### Calculated minimum optical phonon frequency, density, maximum zone-centre phonon frequency without LO shift and lattice parameter a of crystals with the hcp structure

The table below lists the minimum optical phonon frequency, density, maximum zone-centre phonon frequency without LO shift and lattice parameter a of 6 crystals with the hcp structure, all of which I calculated with SevenNet-l3i5 in SevenNet.

```
crystal  min. optical phonon at Γ (cm⁻¹)  density (g/cm³)  max. phonon at Γ, no LO shift (cm⁻¹)   a (Å)
Ni                                   142             9.01                                 293.1  2.4831
Cu                                    99             8.95                                 269.2  2.5528
Co                                   128             9.05                                 234.8  2.4979
Os                                   118            22.01                                 193.2  2.7630
Ti                                    89             4.58                                 111.1  2.9458
Au                                    29            17.99                                 107.3  2.9104
```

At the top of the range for lattice parameter a is Ti with 2.9458 Å, and at the bottom is Ni with 2.4831 Å. In general I found that a larger lattice parameter a goes together with a lower minimum optical phonon frequency, but not in every case. For Os and Cu, the relation is reversed. The lattice parameter a of Os is larger (2.7630 Å against 2.5528 Å), but its minimum optical phonon frequency is higher (118 cm⁻¹ against 99 cm⁻¹).